### Computed values of Poisson's ratio, transverse speed of sound, shear modulus and minimum optical phonon frequency for crystals of space group P2/m that contain oxygen

Calculations with MACE-MPA-0 in MACE 0.3.16 were carried out for 16 crystals of space group P2/m that contain oxygen. The table gives the resulting Poisson's ratio, transverse speed of sound, shear modulus and minimum optical phonon frequency.

```
crystal     Poisson's ratio  transverse speed of sound (km/s)  shear modulus (GPa)  min. optical phonon at Γ (cm⁻¹)
SiGe2SnO8             0.255                              4.62               124.38                              143
SiGeSn2O8             0.266                              4.33               113.18                              126
Mg4HfSnO8             0.267                              3.85                79.11                               81
NaLiCo2O4             0.250                              3.64                63.17                              141
ZrHf3O8               0.294                              3.48                98.16                               79
Y4PClO4               0.265                              3.33                52.37                               98
HfZn4SnO8             0.333                              2.92                57.21                               48
BaSrSb4O12            0.278                              2.89                44.35                               64
MgZn4CdO6             0.348                              2.88                53.14                               91
AlIn3Cu4O8            0.353                              2.64                41.03                               39
Y4SbClO4              0.295                              2.60                34.59                              -62
ScInCu2O4             0.367                              2.57                34.83                               69
ScIn3Cu4O8            0.368                              2.39                32.39                               33
BaSrBi4O12            0.317                              2.00                25.99                               42
Cu2PdPtO4             0.387                              1.81                29.21                               55
InCu7O4               0.430                              1.27                 9.81                               45
```

The highest minimum optical phonon frequency in the table belongs to SiGe2SnO8, at 143 cm⁻¹. The lowest belongs to Y4SbClO4, at -62 cm⁻¹. On the whole, the shear modulus is higher where the minimum optical phonon frequency is higher, though the tendency is not strict. Cu2PdPtO4 and AlIn3Cu4O8 run against this tendency. Cu2PdPtO4 has the higher minimum optical phonon frequency of the two (55 cm⁻¹ against 39 cm⁻¹), yet its shear modulus is lower (29.21 GPa against 41.03 GPa).

Any negative frequency in the phonon table corresponds to an imaginary frequency and signals that the structure, as currently arranged, is not stable.